The following table gives calculated volume per atom and formation energy for 14 crystals of three elements. The calculations used LDA and were carried out with the unnamed code. Mean atomic masses are included for reference. They follow from the formula of each crystal.

```
crystal                     volume per atom (Å³)  mean atomic mass (u)  formation energy (eV/atom)
B4PN3 (Cm)                                 7.111                    15                     -0.7852
ZrSiO4 (I4_1/amd)                         10.647                    31                     -3.5296
Nb6C5N (C2/m)                             10.777                    53                     -0.7648
TiInO3 (R3c)                              10.974                    42                     -2.4799
CaNbO3 (R-3c)                             11.872                    36                     -3.1757
TaVSi4 (C222)                             13.181                    57                     -0.5519
V2Cd2O7 (C2/m)                            13.386                    40                     -2.1872
Sc3HfCu8 (R3m)                            13.900                    68                     -0.1904
Mo2GeC (P3m1)                             14.414                    69                      0.4165
Zr3CN (R3m)                               14.423                    60                     -1.2740
Ga2AsP (P3m1)                             20.752                    61                     -0.3575
GaIn3S4 (I-42m)                           22.299                    68                     -0.5537
CsPbCl3 (cubic perovskite)                33.787                    89                     -1.6516
CsPbBr3 (cubic perovskite)                38.633                   116                     -1.5015
```

Across the table, the mean atomic mass mostly rises with the volume per atom, though not in every case. The tendency does not hold for CaNbO3 and Nb6C5N. Although the volume per atom of CaNbO3 is larger (11.872 Å³ compared with 10.777 Å³), its mean atomic mass, 36 u, is lower than that of Nb6C5N, 53 u. A further exception concerns Zr3CN and Sc3HfCu8. Zr3CN has the larger volume per atom (14.423 Å³ against 13.900 Å³), yet its mean atomic mass is lower (60 u against 68 u). Of the crystals listed, CsPbBr3 has the largest volume per atom (38.633 Å³) and B4PN3 the smallest (7.111 Å³).